### Calculated minimum direct gap and effective hole mass of crystals that contain niobium

This table covers 6 crystals that contain niobium. For each of them it gives the minimum direct gap and effective hole mass. The values come from optB88-vdW calculations run in VASP 6.6.1. The geometries come from a prior relaxation with PBEsol.

```
crystal             minimum direct gap (eV)  hole mass (mₑ)
Li4TaNb2BiO12 (R3)                     2.10           2.590
TaNbAs2O8 (Pm)                         2.07           2.121
NaNbS2 (P6_3/mmc)                      1.43           0.657
LaNbPb2O6 (Fm-3m)                      1.61           0.562
LaNbSn2O6 (Fm-3m)                      1.25           0.475
NbBiO4 (Cmmm)                          1.41           0.374
```

Li4TaNb2BiO12 has the largest effective hole mass of the table, 2.590 mₑ. NbBiO4 has the smallest, 0.374 mₑ. Where the effective hole mass is larger, the minimum direct gap is mostly larger too. NaNbS2 does not fit this pattern when set beside LaNbPb2O6. Its effective hole mass is larger, 0.657 mₑ against 0.562 mₑ. Its minimum direct gap is smaller, 1.43 eV against 1.61 eV.